## Crystals with the wurtzite structure and their lattice parameter c, basal-plane lattice thermal conductivity at 300 K and transverse speed of sound

For 9 crystals with the wurtzite structure, the table gives the lattice parameter c, basal-plane lattice thermal conductivity at 300 K and transverse speed of sound. These values come from calculations with PET-OMAD-S, carried out in UPET 0.3.1.

```
crystal  c (Å)  basal-plane lattice thermal conductivity at 300 K (W/(m K))  transverse speed of sound (km/s)
CdTe     7.532                                                          4.8                              1.50
CdSe     7.026                                                          7.2                              1.59
MgSe     6.779                                                         11.7                              1.85
CdS      6.716                                                         14.0                              1.85
AlAs     6.587                                                         56.7                              3.09
GaAs     6.586                                                         27.7                              2.64
AlP      6.342                                                         75.4                              4.14
SiC      5.050                                                        506.8                              7.61
BeO      4.378                                                        347.9                              6.88
```

If we compare the transverse speed of sound with the basal-plane lattice thermal conductivity at 300 K, we find that the two rise together for the most part.